The table lists lattice parameter a and minimum direct gap for 6 crystals with the wurtzite structure. All values were calculated with vdW-DF-cx in VASP.

```
crystal  a (Å)  minimum direct gap (eV)
AlSb      4.36                     1.02
CdS       4.15                     1.09
MgS       4.04                     3.43
AlAs      4.02                     1.77
AlP       3.87                     2.43
AlN       3.12                     4.16
```

The minimum direct gap and the lattice parameter a mostly move in opposite directions. Where the minimum direct gap is larger, the lattice parameter a is usually smaller. Compare MgS with AlAs. The minimum direct gap is 3.43 eV for MgS and 1.77 eV for AlAs, so it is larger for MgS. The lattice parameter a is 4.04 Å for MgS and 4.02 Å for AlAs, which is larger for MgS. The series AlN 3.12 Å, AlP 3.87 Å, AlAs 4.02 Å, AlSb 4.36 Å replaces one element by the next one down its group. Each step raises the lattice parameter a. Of all crystals in the table, AlSb has the largest lattice parameter a, with 4.36 Å. AlN has the smallest, with 3.12 Å.